## Density of states near the Fermi level and Fermi velocity of crystals that contain nitrogen

Table 1 gives calculated values of density of states near the Fermi level and Fermi velocity for 8 crystals that contain nitrogen. The calculations used LDA (VWN) and were run in FLEUR MaX-R8.1. The geometries used here come from an earlier relaxation with PBEsol. The mean atomic mass is included for reference. It is obtained from the formula rather than computed.

| crystal | DOS within 0.2 eV of the Fermi level (states/eV per atom) | mean atomic mass (u) | mean Fermi velocity (×10⁵ m/s) |
|---|---|---|---|
| TiNbCN (R3m) | 0.34 | 41.7 | 6.4 |
| ZrTiN2 (R-3m) | 0.39 | 41.8 | 6.9 |
| TiNbN2 (P4/mmm) | 0.43 | 42.2 | 8.4 |
| ZrN (rock salt) | 0.33 | 52.6 | 10.3 |
| NbN (NiAs type) | 0.20 | 53.5 | 4.8 |
| Sr2N (R-3m) | 0.32 | 63.1 | 4.6 |
| ZrHfCN (P4/mmm) | 0.24 | 73.9 | 8.4 |
| HfWN2 (P-6m2) | 0.18 | 97.6 | 2.8 |

TiNbN2 shows the highest density of states near the Fermi level in the table, with 0.43 states/eV per atom. HfWN2 lies at the other end, with 0.18 states/eV per atom. Where the mean atomic mass is higher, the density of states near the Fermi level is usually lower. TiNbN2 runs against this tendency when compared with TiNbCN. Its mean atomic mass is higher, with 42.2 u as opposed to 41.7 u. Its density of states near the Fermi level, however, is higher, with 0.43 states/eV per atom as opposed to 0.34 states/eV per atom. The mean atomic mass is almost identical for ZrN (52.6 u) and NbN (53.5 u). The density of states near the Fermi level, by contrast, is 0.33 states/eV per atom for ZrN and 0.20 states/eV per atom for NbN. The 3 crystals that contain titanium have a mean density of states near the Fermi level of 0.39 states/eV per atom. The remaining crystals average 0.25 states/eV per atom.